Comparison of density of states near the Fermi level, lattice parameter a and Fermi velocity across crystals with the bcc structure

This table collects the density of states near the Fermi level, lattice parameter a and Fermi velocity of 10 crystals with the bcc structure. The values come from WC calculations carried out in SIESTA.

```
crystal,DOS within 0.2 eV of the Fermi level (states/eV per atom),a (Å),mean Fermi velocity (×10⁵ m/s)
Au,0.27,3.2449,14.408
Pb,0.58,3.9521,13.252
Li,0.47,3.4255,8.474
Nb,1.49,3.2832,5.684
Cr,0.67,2.8202,5.453
V,1.72,2.9704,4.068
Sr,0.86,4.6129,3.280
La,2.77,4.1370,3.155
Ti,2.17,3.2175,3.079
Ca,1.67,4.2779,2.771
```

The density of states near the Fermi level ranges from 0.27 states/eV per atom for Au to 2.77 states/eV per atom for La. Crystals with a higher density of states near the Fermi level tend to have a lower Fermi velocity. La and Ca depart from this. La has the higher density of states near the Fermi level (2.77 states/eV per atom against 1.67 states/eV per atom), yet its Fermi velocity is higher (3.155 ×10⁵ m/s against 2.771 ×10⁵ m/s).